Summary of mean nearest-neighbour distance, bulk modulus and formation energy across crystals of space group Pm that contain phosphorus

This table holds mean nearest-neighbour distance, bulk modulus and formation energy of 10 crystals of space group Pm that contain phosphorus, each computed with PET-MAD-S 1.6 using UPET 0.3.1.

| crystal | mean nearest-neighbour distance (Å) | bulk modulus (GPa) | formation energy (eV/atom) |
|---|---|---|---|
| In4SbAs2P | 2.6284 | 54 | -0.320 |
| In2AsP | 2.5786 | 60 | -0.375 |
| Al4Sb2AsP | 2.4794 | 60 | -0.426 |
| Ga4In2As5P | 2.4501 | 61 | -0.415 |
| Ga4SbAs2P | 2.4409 | 62 | -0.380 |
| Al2GaInSbAsP2 | 2.4581 | 63 | -0.397 |
| Al4SbAs2P | 2.4541 | 65 | -0.520 |
| AlGa7SbAs5P2 | 2.4275 | 65 | -0.436 |
| Ga10SbAs2P7 | 2.3794 | 71 | -0.447 |
| Zr4Al2SbP | 2.6862 | 115 | -0.810 |

Of all entries, In4SbAs2P has the highest formation energy at -0.320 eV/atom, while Zr4Al2SbP has the lowest at -0.810 eV/atom. As a rule, though not without exceptions, a crystal with a higher bulk modulus has a lower formation energy. Ga4SbAs2P and Al4Sb2AsP run against this: Ga4SbAs2P has the higher bulk modulus (62 GPa against 60 GPa), yet its formation energy is higher, -0.380 eV/atom against -0.426 eV/atom.